**Crystals that contain scandium: longitudinal speed of sound, Young's modulus and volume per atom**

Listed below are 17 crystals that contain scandium with their longitudinal speed of sound, Young's modulus and volume per atom. These are calculated values, obtained with PET-OMAD-S in UPET.

```
crystal       structure  longitudinal speed of sound (km/s)  Young's modulus (GPa)  volume per atom (Å³)
Sc4AlInSb6           Cm                                 3.5                     17                33.666
ScAgTeS            Pmm2                                 4.0                     77                22.201
NaScSe2            R-3m                                 4.4                     69                22.459
Sc4Sb3As          Pm-3m                                 4.8                     99                23.364
Sc2NiPdSb2        P-4m2                                 5.0                    138                19.579
Sc3Ta3AlGaN2       Amm2                                 5.2                    185                15.229
ScInN2            P-3m1                                 7.2                    292                11.850
YSc2Ga3N6          C2/m                                 7.4                    277                11.175
ScAl2InN4           I-4                                 7.5                    173                12.469
Sc7GaN8           P-6m2                                 8.1                    194                12.889
Y2Sc4AlGaN8        Fmmm                                 8.3                    304                11.425
Y2Sc3N5          I4/mmm                                 8.5                    334                12.499
YSc2AlN4         P4/mmm                                 8.9                    341                11.474
YSc5N6             P2/m                                 9.2                    362                11.673
YSc3Al3N7           R3m                                 9.4                    358                10.347
ScZr2B6            R-3m                                 9.4                    458                 9.986
Sc2Al3GaN6          P-1                                 9.6                    386                 9.549
```

In the table, Sc4AlInSb6 has the largest volume per atom and Sc2Al3GaN6 the smallest volume per atom, with values of 33.666 Å³ and 9.549 Å³ respectively. Crystals with a larger volume per atom tend, on the whole, to have a lower Young's modulus.

An exception can be seen in Y2Sc3N5, whose volume per atom (12.499 Å³) is larger than that of YSc2Ga3N6 (11.175 Å³), while its Young's modulus (334 GPa) is higher than that of YSc2Ga3N6 (277 GPa). The mean volume per atom is 25.536 Å³ for the 3 crystals that contain antimony, against 13.230 Å³ for the rest.

Whether each of these crystals can be made is not something these calculations reveal, and a number of them exist only on paper.